The table lists the shear modulus, bulk modulus and maximum zone-centre phonon frequency without LO shift of 11 crystals of space group Cm, calculated with MACE-MPA-0 in MACE. No calculation is needed for the mean atomic mass, which the formula fixes.

```
crystal       shear modulus (GPa)  bulk modulus (GPa)  mean atomic mass (u)  max. phonon at Γ, no LO shift (cm⁻¹)
Sn5Sb                          13                47.0                119.22                                113.76
Zr2Hf4P5C                      84               137.8                 88.61                                426.79
AlGa7Sb3As5                    28                53.8                 78.43                                312.67
Cd6SeS5                        15                48.8                 76.14                                270.83
Mg5MnTe4Se2                    13                37.8                 70.40                                256.30
Ga6AsP5                        35                74.6                 54.01                                401.50
Al5Cu3Rh2                      61               130.2                 53.14                                372.17
GdGa2InO6                      46               110.4                 50.75                                639.26
Co2NiRu2Si10                   48               167.5                 43.97                                427.45
YAl4InN6                       63               151.8                 32.97                                746.95
ScAl2GaO6                      76               162.9                 26.46                                724.79
```

Of the crystals listed, YAl4InN6 has the highest maximum zone-centre phonon frequency without LO shift, at 746.95 cm⁻¹, and Sn5Sb the lowest, at 113.76 cm⁻¹. Where the bulk modulus is higher, the maximum zone-centre phonon frequency without LO shift is usually higher as well.

Zr2Hf4P5C runs against this: its bulk modulus is higher than that of GdGa2InO6 (137.8 GPa against 110.4 GPa), yet its maximum zone-centre phonon frequency without LO shift is lower (426.79 cm⁻¹ against 639.26 cm⁻¹). Averaged over the 4 crystals that contain aluminium, the maximum zone-centre phonon frequency without LO shift is 539.14 cm⁻¹, against 362.27 cm⁻¹ for the rest.